### Fermi velocity and mean nearest-neighbour distance of crystals of two elements

Calculated values of Fermi velocity and mean nearest-neighbour distance are given below for 15 crystals of two elements. All were obtained with PBEsol using SIESTA.

\begin{tabular}{lrrr}
\hline
crystal & structure & mean Fermi velocity (×10⁵ m/s) & mean nearest-neighbour distance (Å) \\
\hline
AsS & rock salt & 12.379 & 2.663 \\
LiIn & CsCl type & 12.376 & 2.897 \\
TaW3 & P2/m & 7.850 & 2.749 \\
AlNi & WC type & 6.238 & 2.469 \\
TaCr & Cmmm & 5.346 & 2.588 \\
SiC & rock salt & 5.154 & 2.025 \\
TaCu & P4/mmm & 4.877 & 2.723 \\
WC & zinc blende & 4.649 & 2.022 \\
RuW3 & P2/m & 4.549 & 2.682 \\
Cu3Rh & Cmmm & 3.915 & 2.557 \\
AuPt3 & I4/mmm & 3.144 & 2.793 \\
FeCo3 & R-3m & 3.013 & 2.453 \\
Cu2Mo & P6/mmm & 2.980 & 2.436 \\
FeNi3 & R-3m & 2.761 & 2.464 \\
Li3La & Fm-3m & 2.082 & 3.211 \\
\hline
\end{tabular}

The mean nearest-neighbour distance and the Fermi velocity do not appear to be related in any clear way here. The mean nearest-neighbour distance of AsS (2.663 Å) is nearly the same as that of RuW3 (2.682 Å), but the Fermi velocity differs clearly: 12.379 ×10⁵ m/s against 4.549 ×10⁵ m/s.